## Calculated density, minimum direct gap and volume per atom of crystals of space group C2/m

The table holds density, minimum direct gap and volume per atom for 14 crystals of space group C2/m. The values come from optB88-vdW calculations run in CP2K 2026.2. The mean atomic mass is not a calculated result. It follows from the formula.

```
crystal,mean atomic mass (u),density (g/cm³),minimum direct gap (eV),volume per atom (Å³)
TiSi3O8,22,4.169,1.703,8.6
HfSi3O8,33,5.982,3.533,9.0
NaCuO2,30,4.138,1.061,11.9
ZnGeO2,43,5.670,1.320,12.4
ZnCd2C3N6,34,4.472,2.358,12.7
SnPO3,40,3.949,1.943,16.6
MoPb2O5,74,6.741,2.954,18.2
Zr2PtSnS8,63,4.718,0.797,22.1
ZrHfS4,66,4.966,0.829,22.2
SnPS3,49,3.155,1.223,25.9
GaSe,74,4.720,1.191,26.2
AlSe,53,3.284,2.345,26.8
InSe,97,5.738,1.037,28.0
SnPSe3,77,4.359,0.498,29.5
```

Volume per atom and mean atomic mass tend to rise together in this table. AlSe and MoPb2O5 do not fit. The volume per atom is larger for AlSe (26.8 Å³ against 18.2 Å³), while the mean atomic mass of AlSe is lower (53 u against 74 u). Of all entries, SnPSe3 has the largest volume per atom, at 29.5 Å³, and TiSi3O8 the smallest, at 8.6 Å³.